This page collects calculated formation energy and lattice parameter a for 9 crystals of space group Fd-3m. The calculations used r2SCAN+rVV10 as implemented in the unnamed plane-wave code.

| crystal | formation energy (eV/atom) | a (Å) |
|---|---|---|
| Ga3O4 | -1.825 | 8.47 |
| In3O4 | -1.701 | 9.24 |
| Lu2Ge2O7 | -2.920 | 9.79 |
| Lu2Ti2O7 | -3.670 | 9.97 |
| La2Si2O7 | -3.153 | 9.97 |
| Lu2Sn2O7 | -2.875 | 10.27 |
| Lu2Hf2O7 | -3.824 | 10.33 |
| Lu2Zr2O7 | -3.770 | 10.37 |
| La2Zr2O7 | -3.857 | 10.79 |

Crystals with a larger lattice parameter a mostly have a lower formation energy. The tendency does not hold for Lu2Sn2O7 and Lu2Ti2O7. With a lattice parameter a of 10.27 Å against 9.97 Å, Lu2Sn2O7 still has a formation energy of -2.875 eV/atom, which is higher than the -3.670 eV/atom of Lu2Ti2O7. The formation energy is highest for In3O4 and lowest for La2Zr2O7, with values of -1.701 eV/atom and -3.857 eV/atom. The lattice parameter a hardly separates Lu2Sn2O7 (10.27 Å) from Lu2Hf2O7 (10.33 Å). The formation energy does, at -2.875 eV/atom against -3.824 eV/atom. The series Lu2Ti2O7 -3.670 eV/atom, Lu2Zr2O7 -3.770 eV/atom, Lu2Hf2O7 -3.824 eV/atom shows the formation energy decreasing with each heavier element of the group.